## Computed mean nearest-neighbour distance and surface energy for films with (100) faces

Listed below are 13 films with (100) faces together with their mean nearest-neighbour distance and surface energy. These quantities were computed at the PET-OMat-S level, and UPET was used for all calculations.

\begin{tabular}{lrrrr}
\hline
crystal & crystal structure & film & mean nearest-neighbour distance (Å) & surface energy (J/m²) \\
\hline
Sr4PdPb(100) & Pmn2\_1 & 10.7 Å & 3.10 & 0.33 \\
NiCu2Ag(100) & I-4m2 & 3.7 Å & 2.49 & 1.34 \\
WSiGe(100) & I4mm & 6.6 Å & 2.59 & 2.19 \\
La2InNi2(100) & P4/mbm & 3.8 Å & 2.56 & 0.89 \\
ZrTiSi2(100) & Pmn2\_1 & 7.4 Å & 2.52 & 1.81 \\
Ni2PtRu3(100) & Pmma & 7.4 Å & 2.51 & 2.36 \\
Nb3V(100) & Pmma & 6.4 Å & 2.63 & 2.24 \\
In2CuPS2(100) & I-4m2 & 6.0 Å & 2.40 & 0.55 \\
NbAl2Ni(100) & I-4m2 & 5.7 Å & 2.60 & 1.80 \\
MgFeF4(100) & Cmmm & 10.0 Å & 2.02 & 0.58 \\
CuAgSn(100) & I4/mmm & 4.1 Å & 2.62 & 0.71 \\
NiPd(100) & Pmmn & 8.1 Å & 2.48 & 1.78 \\
TiVSi2Ge2(100) & C2 & 4.2 Å & 2.55 & 1.33 \\
\hline
\end{tabular}

Among the crystals considered, Sr4PdPb(100) has the largest mean nearest-neighbour distance, at 3.10 Å, while the smallest mean nearest-neighbour distance, 2.02 Å, is obtained for MgFeF4(100). No clear relation between the surface energy and the mean nearest-neighbour distance is apparent in this table.